A table of ionisation energy and minimum direct gap for films with (10-10) faces that contain tellurium

For 8 films with (10-10) faces that contain tellurium, we calculate the ionisation energy and minimum direct gap with r2SCAN, running the calculations in VASP, and collect the results in the table below.

| crystal | crystal structure | film | ionisation energy (eV) | minimum direct gap (eV) |
|---|---|---|---|---|
| Cd3TeSe2(10-10) | P6_3mc | 11.4 Å | 5.560 | 1.3 |
| CdTe(10-10) | wurtzite | 7.9 Å | 5.556 | 1.8 |
| ZnTe(10-10) | P6_3mc | 3.7 Å | 5.668 | 2.4 |
| NaLaTe2(10-10) | R-3m | 6.6 Å | 4.526 | 1.6 |
| Pb6Te5Se(10-10) | P-3m1 | 7.8 Å | 4.923 | 0.9 |
| Mg3Zn2CdTe6(10-10) | P31m | 20.1 Å | 5.766 | 2.2 |
| HgTe(10-10) | wurtzite | 15.9 Å | 5.070 | 0.4 |
| MgTe(10-10) | NiAs type | 10.9 Å | 5.939 | 2.1 |

The minimum direct gap ranges from 0.4 eV for HgTe(10-10) up to 2.4 eV for ZnTe(10-10). Crystals with a higher ionisation energy mostly have a larger minimum direct gap as well. Compare HgTe(10-10) with NaLaTe2(10-10). The ionisation energy is higher for HgTe(10-10), 5.070 eV against 4.526 eV, and still the minimum direct gap of HgTe(10-10) is smaller: 0.4 eV against 1.6 eV.